### Crystals of two elements: Poisson's ratio and elastic constant C11

For 7 crystals of two elements, the table gives Poisson's ratio and elastic constant C11 as calculated with MACE-MPA-0 in MACE 0.3.16.

```
crystal           Poisson's ratio  C11 (GPa)
GaPt7 (Fm-3m)                0.38        291
InPd (CsCl type)             0.39        117
PaN (rock salt)              0.33        375
CoCu (I4_1/amd)              0.31        210
Ba3P (P6_3/mcm)              0.30         11
Co3Pd (P-6m2)                0.30        323
AsS (rock salt)              0.38        180
```

Here, knowing the Poisson's ratio of a crystal says little about its elastic constant C11.